## Calculated change in volume per atom and density of states near the Fermi level of point defects in crystals that contain niobium

The table lists 11 point defects in crystals that contain niobium with their change in volume per atom and density of states near the Fermi level. All values were calculated with PBEsol in the unnamed plane-wave code.

\begin{tabular}{lrrrr}
\hline
crystal & crystal structure & defect & change in volume (\%) & DOS within 0.4 eV of the Fermi level (states/eV per atom) \\
\hline
TaNb3Se8 & P2/m & V-doped, cell of 24 atoms & -1.595 & 0.65 \\
Nb4Sn3 & I4/mmm & Al-doped, cell of 35 atoms & -0.825 & 0.56 \\
NbCr2 & cubic Laves & Fe-doped, cell of 24 atoms & -0.587 & 1.21 \\
Nb2InC & P6\_3/mmc & W-doped, cell of 32 atoms & -0.572 & 0.44 \\
NbAl3 & I4/mmm & Ni-doped, cell of 36 atoms & -0.550 & 0.36 \\
Ti3NbO8 & Cmmm & V-doped, cell of 24 atoms & -0.543 & 0.36 \\
TaNb2SiC4 & P3m1 & N-doped, cell of 32 atoms & -0.503 & 0.43 \\
NbAu2 & P6/mmm & Ti-doped, cell of 27 atoms & -0.235 & 0.35 \\
Nb4O5 & P4\_2/nmc & F-doped, cell of 36 atoms & 0.764 & 0.28 \\
HfNb3Mo2N6 & P3m1 & 16.7\% O & 3.220 & 0.41 \\
Ta3Nb2N5 & Amm2 & 10\% S & 4.352 & 0.14 \\
\hline
\end{tabular}

The largest change in volume per atom in the table belongs to Ta3Nb2N5 with 10% S, at 4.352 %. The smallest belongs to V-doped TaNb3Se8, at -1.595 %. In most cases, the crystal with the larger change in volume per atom has the lower density of states near the Fermi level. Some pairs break this pattern. N-doped TaNb2SiC4 and Ni-doped NbAl3 form an exception. The change in volume per atom of N-doped TaNb2SiC4 is -0.503 %, against -0.550 % for Ni-doped NbAl3. The density of states near the Fermi level of N-doped TaNb2SiC4 is 0.43 states/eV per atom, which is higher than the 0.36 states/eV per atom of Ni-doped NbAl3. HfNb3Mo2N6 with 16.7% O and Ti-doped NbAu2 form one more exception. With 3.220 %, HfNb3Mo2N6 with 16.7% O has a larger change in volume per atom than Ti-doped NbAu2 with -0.235 %. Even so, HfNb3Mo2N6 with 16.7% O has a higher density of states near the Fermi level, at 0.41 states/eV per atom against 0.35 states/eV per atom.